In this exercise we examine 9 crystals that contain sulfur. The table reports their mean nearest-neighbour distance, formation energy and net spin moment per atom, each calculated with PBE+D3(BJ) as implemented in VASP.

| crystal | mean nearest-neighbour distance (Å) | formation energy (eV/atom) | net moment per atom (μB) |
|---|---|---|---|
| NbFeS4 (P3m1) | 2.37 | -0.7836 | 0.299 |
| ReMo3S8 (P-6m2) | 2.40 | -0.8461 | 0.023 |
| V2Mo2TeS7 (P3m1) | 2.40 | -0.8819 | 0.124 |
| NbReMo2S8 (P-6m2) | 2.41 | -0.8819 | 0.034 |
| ReMo3Se3S5 (P3m1) | 2.44 | -0.7155 | 0.043 |
| ReMoSe3S (P3m1) | 2.48 | -0.4527 | 0.030 |
| VW3Te4S4 (P3m1) | 2.51 | -0.5015 | 0.059 |
| VInSe2S2 (P-6m2) | 2.56 | -0.4046 | 0.103 |
| TiTeS (P-6m2) | 2.61 | -0.8874 | 0.040 |

Of the crystals in the table, VInSe2S2 has the highest formation energy, at -0.4046 eV/atom, and TiTeS the lowest, at -0.8874 eV/atom. For these crystals, knowing the formation energy tells us little about the mean nearest-neighbour distance. The 3 crystals that contain selenium have a mean formation energy of -0.5243 eV/atom, the others one of -0.7971 eV/atom.